This table collects calculated electron affinity, surface energy and ionisation energy for 14 films that contain hafnium, obtained with PBEsol in the unnamed plane-wave code.

| crystal | crystal structure | film | electron affinity (eV) | surface energy (J/m²) | ionisation energy (eV) |
|---|---|---|---|---|---|
| Y2Hf2O7(010) | C2/m | 14.1 Å | 2.1 | 1.3 | 5.65 |
| HfNF(110) | half-Heusler | 12.7 Å | 1.8 | 1.1 | 5.02 |
| Ba2HfSe4(100) | I4/mmm | 10.2 Å | 3.4 | 0.4 | 4.57 |
| Na2HfZnO4(010) | C2/m | 7.8 Å | 2.5 | 1.5 | 4.12 |
| HfSiC2(11-20) | R3m | 6.6 Å | 3.0 | 1.7 | 3.86 |
| HfTiSe4(010) | Pc | 6.5 Å | 5.0 | 0.4 | 6.04 |
| K4HfCS6(010) | Imm2 | 5.7 Å | 2.2 | 0.3 | 4.07 |
| ThHfSi2O8(100) | I-4m2 | 6.9 Å | 3.0 | 0.8 | 7.10 |
| HfO2(100) | P2_1/c | 10.0 Å | 3.6 | 1.8 | 7.28 |
| HfTiO4(001) | P-42_1m | 12.3 Å | 2.7 | 1.8 | 5.39 |
| HfSiO4(110) | I4_1/amd | 11.6 Å | 3.3 | 1.4 | 7.92 |
| Hf2CN4(10-11) | P-3m1 | 8.5 Å | 2.8 | 1.0 | 5.62 |
| ZrHfO4(010) | Pmmn | 7.2 Å | 2.4 | 1.1 | 5.88 |
| HfVO4(001) | P2_1/c | 5.1 Å | 4.2 | 1.1 | 4.52 |

A similar ionisation energy does not imply a similar surface energy: Na2HfZnO4(010) and K4HfCS6(010) have ionisation energies of 4.12 eV and 4.07 eV but surface energies of 1.5 J/m² and 0.3 J/m². Within this table, the surface energy cannot be read from the ionisation energy.